## Computed maximum shift of a host atom and outward shift of the neighbours for germanium vacancies

For 11 germanium vacancies, the maximum shift of a host atom and outward shift of the neighbours were calculated with r2SCAN, using GPAW 26.7.0, and are collected in the table.

```
crystal,crystal structure,defect,max. shift of a host atom (Å),mean outward shift of neighbours (Å)
MgGeCS,Pmm2,"Ge vacancy, cell of 31 atoms",0.326,0.32
GeTe,R3m,"Ge vacancy, cell of 31 atoms",0.149,0.02
Ge,P6_3/mmc,"Ge vacancy (site 1 of 2), cell of 31 atoms",0.346,-0.15
SiGe7,R3m,"Ge vacancy (site 4 of 7), cell of 31 atoms",0.362,-0.16
SiGe,zinc blende,"Ge vacancy, cell of 53 atoms",0.169,-0.17
SiGeSn,P3m1,"Ge vacancy (next to 4 Sn), cell of 23 atoms",0.410,-0.25
Si4GeC3,Amm2,"Ge vacancy, cell of 31 atoms",0.448,-0.27
Si3Ge2,R-3m,"Ge vacancy (next to 4 Ge), cell of 29 atoms",0.410,-0.36
Ge3C,P-6m2,"Ge vacancy (site 3 of 3), cell of 31 atoms",0.472,-0.45
SiGe2,Pmn2_1,"Ge vacancy (next to 4 Si), cell of 23 atoms",2.176,-0.61
Si3Ge3Sn2,Pm,"Ge vacancy (next to 2 Ge and 2 Si), cell of 31 atoms",2.245,-0.63
```

Where the outward shift of the neighbours is larger, the maximum shift of a host atom is usually smaller. One exception is given by the Ge vacancy in Ge and the Ge vacancy in SiGe, with values of outward shift of the neighbours of -0.15 Å and -0.17 Å and values of maximum shift of a host atom of 0.346 Å and 0.169 Å. Here the crystal with the larger outward shift of the neighbours, the Ge vacancy in Ge, has the larger maximum shift of a host atom. Averaged over the 7 crystals that contain silicon, the outward shift of the neighbours is -0.35 Å. The remaining crystals average -0.07 Å.